### The shear modulus, bulk modulus, elastic constant C11 and effective hole mass of crystals of three elements

Listed below are 12 crystals of three elements together with their shear modulus, bulk modulus, elastic constant C11 and effective hole mass, as calculated in GPAW at the LDA level.

| crystal | structure | shear modulus (GPa) | bulk modulus (GPa) | C11 (GPa) | hole mass (mₑ) |
|---|---|---|---|---|---|
| Au4BrN | P-43m | 0.95 | 87.31 | 88.6 | 0.328 |
| CaLiBi | half-Heusler | 14.53 | 31.61 | 53.8 | 1.161 |
| LiGaSe2 | I-42d | 17.67 | 43.08 | 58.5 | 0.414 |
| BPSe4 | I-4 | 21.27 | 34.73 | 65.8 | 0.348 |
| BeCd2Se3 | I-4m2 | 22.79 | 65.08 | 97.5 | 0.222 |
| GaInS3 | R3c | 28.30 | 92.59 | 149.9 | 0.593 |
| In4AsP3 | I-42m | 32.97 | 68.97 | 97.5 | 0.073 |
| Al4AsP3 | P-43m | 45.65 | 86.52 | 127.6 | 0.313 |
| Ga2AsP | P-4m2 | 48.62 | 83.85 | 157.9 | 0.141 |
| ScPdSb | half-Heusler | 53.98 | 120.41 | 176.7 | 0.319 |
| HfGeO4 | I-4m2 | 62.47 | 205.06 | 362.2 | 3.786 |
| ZrPtGe | half-Heusler | 67.46 | 167.55 | 234.7 | 0.404 |

For the effective hole mass, the extremes are HfGeO4 (3.786 mₑ) and In4AsP3 (0.073 mₑ), the former being the largest and the latter the smallest. The bulk modulus and the effective hole mass show no obvious connection across these crystals.